The table holds calculated shear modulus and transverse speed of sound. It covers 11 crystals that contain tungsten. The calculations used PBEsol in the unnamed code.

```
crystal     structure  shear modulus (GPa)  transverse speed of sound (km/s)
HfTiWC3          P3m1                  211                             4.275
W2MoSi4Ge2       Fmm2                  182                             4.352
WMoSi2Ge2        Cmmm                  173                             4.282
HfVWC2            R3m                  155                             3.554
TaW12Mo           P-1                  149                             2.822
Ta2WMoP4         Pmm2                  141                             3.628
TaW2Mo           P4mm                  128                             2.769
Ti2Ru3W        P4/mmm                  114                             3.173
IrWO4          I4_1md                   81                             2.693
TiNbAlW          P4mm                   76                             2.898
W2S3O3           C2/m                   31                             2.438
```

There is a positive tendency. Where the shear modulus is higher, the transverse speed of sound is mostly higher too. Not every pair fits. For TaW12Mo the shear modulus is 149 GPa and the transverse speed of sound is 2.822 km/s. For Ti2Ru3W they are 114 GPa and 3.173 km/s. The transverse speed of sound of TaW12Mo is lower, although its shear modulus is higher. HfTiWC3 has the highest shear modulus in the table, 211 GPa. W2S3O3 has the lowest shear modulus, 31 GPa.